Scope: 8 point defects in crystals that contain strontium. Quantities: gap between filled and empty levels and defect formation energy. Method: PBEsol, run in SIESTA.

```
crystal,crystal structure,defect,gap between filled and empty levels (eV),defect formation energy (eV)
SrC2,I4/mmm,"H interstitial, cell of 25 atoms",0.0,0.27
SrHfSb2Te2,Pmm2,"Hf interstitial, −0.75% biaxial strain in the (100) plane, cell of 25 atoms",0.0,0.83
SrSe,I4/mmm,"Se vacancy, +3% biaxial strain in the (001) plane, cell of 31 atoms",0.3,0.85
SrSe2,I4/mcm,"Se vacancy, cell of 23 atoms",0.3,0.97
SrMoSnO6,P312,"Sn interstitial, cell of 28 atoms",0.1,1.67
Sr3CaHF7,Amm2,"Ca interstitial, cell of 25 atoms",0.5,3.47
SrGa2Se4,Cccm,"Ga vacancy, cell of 27 atoms",0.0,3.78
Sr2MgH6,P-3m1,"Sr vacancy, cell of 26 atoms",0.0,5.89
```

For these crystals, the defect formation energy is not a useful indicator of the gap between filled and empty levels. The extremes of defect formation energy are 5.89 eV for the Sr vacancy in Sr2MgH6 and 0.27 eV for the H interstitial in SrC2. All defects are neutral, and defect energies refer to atoms exchanged with the pure elements.